### Densities for crystals of space group Imm2

This table holds calculated densities for 12 crystals of space group Imm2. The method is PET-OMat-S, and the program is UPET. The column of mean atomic mass follows directly from each formula.

| crystal | density (g/cm³) | mean atomic mass (u) |
|---|---|---|
| B3PN2 | 3.276 | 15.2 |
| MnZnCdS3 | 4.016 | 54.8 |
| Si3Sn2 | 4.088 | 64.3 |
| Ti2CN | 4.919 | 30.4 |
| Ga3SbAs2 | 5.161 | 80.1 |
| Sc2GeTe3Se | 5.250 | 89.2 |
| GeSnC | 6.220 | 67.8 |
| Ti3WCN | 7.626 | 58.9 |
| PtReTe2S2 | 7.951 | 116.8 |
| InFe2Pb | 9.522 | 108.4 |
| NbWMo2 | 11.837 | 117.2 |
| RuRe3 | 18.624 | 164.9 |

Crystals with a higher density mostly have a higher mean atomic mass as well. Against this tendency, the density of Ti3WCN exceeds that of Ga3SbAs2 (7.626 g/cm³ against 5.161 g/cm³), while its mean atomic mass is lower: 58.9 u against 80.1 u.

Ga3SbAs2 is less dense than Ti3WCN despite heavier atoms, because its atoms take up more room: 25.781 Å³ per atom against 12.828 Å³. Density is the mean atomic mass divided by the volume per atom, so the extra room outweighs the extra mass. The density is highest for RuRe3, at 18.624 g/cm³, and lowest for B3PN2, at 3.276 g/cm³.